# Densities for a set of crystals that contain magnesium

The densities of 7 crystals that contain magnesium were calculated with LDA in ABINIT, and the results are collected in the following table. The mean atomic mass is not a result of the calculations but follows directly from the chemical formula.

```
crystal,density (g/cm³),mean atomic mass (u)
MgS (rock salt),2.8,28.18
LaMg (CsCl type),4.7,81.61
MgB2 (P6/mmm),2.8,15.31
Mg3Si (Pmm2),2.2,25.25
MgS (zinc blende),2.1,28.18
MgZnO2 (P3m1),4.4,30.42
MgTe (wurtzite),3.9,75.95
```

- LaMg and MgS (zinc blende) mark the two ends of the density range, at 4.7 g/cm³ and 2.1 g/cm³ respectively.
- Mean atomic mass and density are positively correlated in this set: crystals whose mean atomic mass is higher mostly have a higher density.
- The trend does not hold for MgS (zinc blende) and MgB2. Although the mean atomic mass of MgS (zinc blende), 28.18 u, is higher than that of MgB2, 15.31 u, the density of MgS (zinc blende) (2.1 g/cm³) is lower than that of MgB2 (2.8 g/cm³).
- The volume per atom is 21.91 Å³ for MgS (zinc blende) and 9.23 Å³ for MgB2. This difference is sufficient to make MgS (zinc blende) the less dense crystal even though its atoms are heavier, as density is the ratio of mean atomic mass to volume per atom.